**Calculated volume per atom and formation energy for crystals of space group P4/mmm**

The table lists the volume per atom and formation energy of 19 crystals of space group P4/mmm, calculated with PET-OMat-S in UPET 0.3.1.

| crystal | volume per atom (Å³) | formation energy (eV/atom) |
|---|---|---|
| Al2CuPt | 14.1 | −0.5875 |
| AuSn3 | 26.9 | 0.0539 |
| TiAl2W | 15.8 | −0.1467 |
| Mn2Co5Ni | 10.8 | 0.0464 |
| LuAlN2 | 11.4 | −1.2819 |
| GePbSe2 | 26.9 | −0.3156 |
| K2SnPbBr6 | 41.4 | −1.2972 |
| Sc2V2NiCu | 15.8 | 0.0102 |
| TaCrN2 | 9.9 | −0.7353 |
| Mn6PtIrN2 | 11.8 | −0.3345 |
| HgPt | 18.2 | 0.0577 |
| KLaSn2Se6 | 30.0 | −0.7718 |
| Fe6GeSnC2 | 10.8 | 0.0018 |
| TiTa | 18.0 | 0.1243 |
| Al4NiCu | 15.6 | −0.2281 |
| SrCa | 48.2 | 0.0176 |
| KCuCl2 | 24.4 | −1.0134 |
| LaSn2Pb | 28.9 | −0.5270 |
| PtPb3TeSe3 | 27.8 | −0.2200 |

At 48.2 Å³, the volume per atom of SrCa is the largest in the table. At 9.9 Å³, that of TaCrN2 is the smallest. Knowing the volume per atom of a crystal in this table says little about its formation energy. Crystals that contain potassium, 3 in number, average 31.9 Å³ in volume per atom, compared with 19.4 Å³ for the rest.